Below are 11 films with (100) faces that contain oxygen with their ionisation energy, mean nearest-neighbour distance and band gap. The values come from calculations with PBEsol, run in Quantum ESPRESSO.

| crystal | crystal structure | film | ionisation energy (eV) | mean nearest-neighbour distance (Å) | band gap (eV) |
|---|---|---|---|---|---|
| CO2(100) | P4_12_12 | 8.1 Å | 8.32 | 1.31 | 4.8 |
| TiO2(100) | P4_2/mnm | 4.6 Å | 8.02 | 1.81 | 3.3 |
| GeSnO4(100) | Cmmm | 12.9 Å | 8.00 | 1.91 | 0.8 |
| GeO2(100) | P4_12_12 | 7.5 Å | 7.55 | 1.75 | 2.7 |
| ZrO2(100) | Pca2_1 | 5.3 Å | 7.37 | 2.00 | 3.8 |
| AlGaO3(100) | C2/m | 5.8 Å | 6.86 | 1.84 | 3.1 |
| ZrTiO4(100) | I-4m2 | 7.8 Å | 6.83 | 1.90 | 3.0 |
| SrTiO3(100) | I4/mcm | 11.0 Å | 6.31 | 1.99 | 2.5 |
| IrWO4(100) | P-42_1m | 9.2 Å | 5.35 | 1.90 | 0.2 |
| Mg5ZnO6(100) | C2/m | 12.7 Å | 5.08 | 2.10 | 3.2 |
| RbAuO2(100) | Cmcm | 4.7 Å | 3.26 | 2.17 | 1.6 |

The ionisation energy ranges from 3.26 eV for RbAuO2(100) to 8.32 eV for CO2(100). A larger mean nearest-neighbour distance goes with a lower ionisation energy in most cases here. An exception is ZrO2(100). It has a larger mean nearest-neighbour distance than IrWO4(100) (2.00 Å and 1.90 Å), yet a higher ionisation energy (7.37 eV and 5.35 eV). GeSnO4(100) and AlGaO3(100) break the tendency too. GeSnO4(100) has the larger mean nearest-neighbour distance, 1.91 Å against 1.84 Å. Yet its ionisation energy is higher: 8.00 eV against 6.86 eV. GeSnO4(100) and IrWO4(100) have nearly the same mean nearest-neighbour distance, 1.91 Å and 1.90 Å. Their ionisation energy differs clearly, 8.00 eV against 5.35 eV.